### Point defects in crystals that contain nitrogen: maximum gap near the Fermi level and change in volume per atom

The maximum gap near the Fermi level and change in volume per atom in this table come from PBEsol calculations in the unnamed plane-wave code and cover 15 point defects in crystals that contain nitrogen.

| crystal | crystal structure | defect | max. gap near the Fermi level (eV) | change in volume (%) |
|---|---|---|---|---|
| Al3InN4 | P3m1 | Zn-doped, cell of 32 atoms | 1.4 | 0.8 |
| B6PN5 | P31m | 25% C | 3.3 | -2.9 |
| Si5PbN8 | R-3m | O-doped, cell of 28 atoms | 0.5 | 13.7 |
| CuPN2 | I-42d | As-doped, cell of 40 atoms | 1.7 | 1.5 |
| Si2Ge3SnN8 | Pm | O-doped, cell of 28 atoms | 1.4 | 1.8 |
| TaNbN2 | Cm | Hf-doped, cell of 32 atoms | 0.5 | 0.5 |
| Ga3In2N5 | R3m | 12.5% Sn | 0.3 | 0.2 |
| AlN | wurtzite | 2.78% O | 3.9 | 0.6 |
| ScGa5N6 | R3 | P-doped, cell of 24 atoms | 1.6 | 5.4 |
| LiH3C3N3ClO3 | R3m | Se-doped, cell of 56 atoms | 3.0 | 2.2 |
| Sc4AlN5 | Immm | 20% O | 0.5 | -0.5 |
| Al2InN3 | Cm | C-doped, cell of 36 atoms | 0.9 | 0.7 |
| Sc2Ga5InN8 | P-42m | Zn-doped, cell of 32 atoms | 1.6 | -1.2 |
| YScN2 | C2/m | Cd-doped, cell of 32 atoms | 0.5 | -0.5 |
| GaN | wurtzite | 5.56% Au | 0.8 | 1.8 |

I see no clear relation between maximum gap near the Fermi level and change in volume per atom in this table. Of all entries, AlN with 2.78% O has the largest maximum gap near the Fermi level, at 3.9 eV, and Ga3In2N5 with 12.5% Sn has the smallest, at 0.3 eV.